Computed band gap, formation energy and volume per atom of crystals that contain tin

We calculated the band gap, formation energy and volume per atom of 10 crystals that contain tin with revPBE in VASP. The table gives the values. The column for mean atomic mass was filled in from the formulas, not from the calculations.

\begin{tabular}{lrrrrr}
\hline
crystal & structure & band gap (eV) & formation energy (eV/atom) & mean atomic mass (u) & volume per atom (Å³) \\
\hline
SnPbBiSb & R3m & 0.0 & 0.137 & 164 & 35.8 \\
Ge2Sn3Pb & P3m1 & 0.0 & 0.148 & 118 & 34.5 \\
SiGeSn2O8 & P-1 & 1.1 & -1.651 & 39 & 10.8 \\
SnSiO4 & P2\_1/c & 1.8 & -1.871 & 35 & 10.3 \\
GeSnO4 & C2 & 2.4 & -1.355 & 43 & 20.0 \\
Si2Ge3Sn & C222\_1 & 0.3 & 0.062 & 65 & 24.9 \\
SiGeSn2O8 & P1 & 2.6 & -1.635 & 39 & 19.4 \\
SnPb2SeS2 & P3m1 & 0.4 & -0.465 & 113 & 28.0 \\
SiGe2Sn3 & P3m1 & 0.0 & 0.111 & 88 & 30.2 \\
SnSiO4 & C2 & 2.5 & -1.928 & 35 & 18.8 \\
\hline
\end{tabular}

In this set, the formation energy was highest for Ge2Sn3Pb, with 0.148 eV/atom, and lowest for SnSiO4 (C2), with -1.928 eV/atom. A higher mean atomic mass tended to go with a higher formation energy in this set.

Against this tendency, SnPbBiSb had a higher mean atomic mass than Ge2Sn3Pb (164 u against 118 u) but a formation energy that was lower (0.137 eV/atom against 0.148 eV/atom). Splitting the table gave a mean formation energy of -1.688 eV/atom for the 5 crystals that contain oxygen and of -0.001 eV/atom for the rest.